I ran MACE-MPA-0 calculations in MACE for 7 films with (001) faces, and the table below gives the surface energy and mean nearest-neighbour distance that came out of them.

| crystal | crystal structure | film | surface energy (J/m²) | mean nearest-neighbour distance (Å) |
|---|---|---|---|---|
| TiC(001) | rock salt | 13.0 Å | 2.2 | 2.119 |
| CoSi(001) | P2_13 | 4.4 Å | 1.9 | 2.273 |
| CoMo2S4(001) | C2/m | 16.1 Å | 1.7 | 2.288 |
| CaMgO4(001) | P2_1/c | 7.7 Å | 0.6 | 1.743 |
| EuS(001) | rock salt | 8.8 Å | 0.4 | 2.905 |
| YbTe(001) | rock salt | 9.3 Å | 0.4 | 3.101 |
| BaZrS3(001) | Pnma | 7.0 Å | 0.4 | 2.574 |

The largest mean nearest-neighbour distance belongs to YbTe(001) and the smallest mean nearest-neighbour distance belongs to CaMgO4(001), with values of 3.101 Å and 1.743 Å. The surface energy and the mean nearest-neighbour distance broadly run against each other here, so that a higher surface energy usually comes with a smaller mean nearest-neighbour distance. Not every pair fits, though. CoSi(001) has a surface energy of 1.9 J/m² and CaMgO4(001) one of 0.6 J/m², so CoSi(001) is the one with the higher surface energy, and still its mean nearest-neighbour distance of 2.273 Å is larger than the 1.743 Å of CaMgO4(001).